The table below lists the volume per atom, bulk modulus and Young's modulus of 12 crystals that contain titanium. I calculated all values with EAM in LAMMPS.

```
crystal     structure  volume per atom (Å³)  bulk modulus (GPa)  Young's modulus (GPa)
TiAg3          P4/mmm                 17.39                 103                     82
TiMo3          P4/mmm                 15.95                 218                    269
Ti2Al3           R-3m                 17.32                  69                     57
Ti2W5            C2/m                 16.30                 228                    300
TiPt4Mo         F-43m                 16.09                 202                    155
TiMo2          I4/mmm                 16.08                 201                    249
Ti3TaW4          Cmmm                 16.76                 189                    216
Ti7Al4Cu3        P4mm                 16.22                  83                     73
TiPt3      Cu3Au type                 15.49                 220                    133
Ti3Mo           Fm-3m                 17.18                 133                    137
TiFe2Mo        P4/mmm                 13.78                 166                    197
Ti6AgAu         Fm-3m                 18.02                 103                     80
```

- The highest bulk modulus in the table belongs to Ti2W5, at 228 GPa, and the lowest to Ti2Al3, at 69 GPa.
- I see a general tendency for the bulk modulus to be higher when the Young's modulus is higher. It is a tendency, not a law.
- Ti3TaW4 and TiPt3 break the pattern. With 216 GPa, Ti3TaW4 has the higher Young's modulus (against 133 GPa for TiPt3), while its bulk modulus of 189 GPa is lower than the 220 GPa of TiPt3.